# Table of minimum direct gap and effective electron mass for crystals that contain oxygen

For 8 crystals that contain oxygen, the minimum direct gap and effective electron mass were computed with RPBE, using Quantum ESPRESSO. The results are given in the table. Before these calculations, the structures were relaxed with a different method, r2SCAN. No calculation was needed for the mean atomic mass, since it follows from the formula.

```
crystal,structure,mean atomic mass (u),minimum direct gap (eV),electron mass (mₑ)
ZnO,P4_2/mnm,40.7,0.98,0.19
SiSn3O8,Immm,42.7,1.58,0.23
Ba2ZrTiO6,Fm-3m,51.0,2.42,0.64
MgO,P4_2/mnm,20.2,3.77,0.38
HfSi2SnO8,P2,40.1,3.79,0.50
LaTaO4,P2/c,64.0,4.29,1.70
YTaO4,P2/c,55.6,4.56,1.76
BeO,P4_2/mnm,12.5,7.49,0.59
```

The effective electron mass ranges from 0.19 mₑ for ZnO to 1.76 mₑ for YTaO4. Crystals with a larger effective electron mass mostly have a larger minimum direct gap as well, though this is a tendency and not a strict rule.

The trend does not hold for Ba2ZrTiO6 and HfSi2SnO8. The effective electron mass is 0.64 mₑ for Ba2ZrTiO6 and 0.50 mₑ for HfSi2SnO8, while the minimum direct gap is 2.42 eV and 3.79 eV respectively, so the minimum direct gap of Ba2ZrTiO6 is smaller. Another exception is found for LaTaO4 and BeO. With 1.70 mₑ, LaTaO4 has a larger effective electron mass than BeO with 0.59 mₑ, while the minimum direct gap of LaTaO4 (4.29 eV) is smaller than that of BeO (7.49 eV).